The table holds 14 crystals that contain titanium. It lists their basal-plane Drude plasma energy, basal-plane phonon-limited resistivity at 300 K and electron–phonon coupling constant. The unnamed code was used to compute these with r2SCAN.

| crystal | basal-plane Drude plasma energy (eV) | basal-plane phonon-limited resistivity at 300 K (μΩ cm) | electron–phonon coupling λ |
|---|---|---|---|
| Ti2In (P6_3/mmc) | 2.49 | 134 | 0.751 |
| TiAg (P-3m1) | 2.40 | 116 | 0.622 |
| Ti2Al (P6_3/mmc) | 2.86 | 69 | 0.471 |
| TiNbAlW (P4mm) | 2.87 | 48 | 0.477 |
| ZrTiSi (P4/nmm) | 4.16 | 31 | 0.453 |
| TiAl (I4_1/amd) | 2.75 | 29 | 0.189 |
| TiNbB (P3m1) | 3.93 | 28 | 0.378 |
| Ti2NiMo (P4/mmm) | 4.90 | 27 | 0.598 |
| ZrTiC2 (P4/mmm) | 3.28 | 26 | 0.291 |
| TiVSi (P4/nmm) | 4.44 | 24 | 0.433 |
| TiMoN (P3m1) | 4.87 | 21 | 0.459 |
| TiTaCu (P4/nmm) | 5.93 | 21 | 0.666 |
| TiMoSi4 (P4/mmm) | 4.90 | 20 | 0.467 |
| HfTiC2 (P4/mmm) | 3.55 | 19 | 0.243 |

The highest basal-plane Drude plasma energy belongs to TiTaCu, with 5.93 eV. The lowest belongs to TiAg, with 2.40 eV. Crystals with a higher basal-plane Drude plasma energy mostly have a lower basal-plane phonon-limited resistivity at 300 K. This is a tendency, not a strict rule. Ti2NiMo and HfTiC2 go against this tendency. Ti2NiMo has the higher basal-plane Drude plasma energy, 4.90 eV against 3.55 eV. Yet its basal-plane phonon-limited resistivity at 300 K is higher, 27 μΩ cm against 19 μΩ cm. Consider the 3 crystals that contain molybdenum. On average their basal-plane Drude plasma energy is 4.89 eV. The other crystals average 3.51 eV.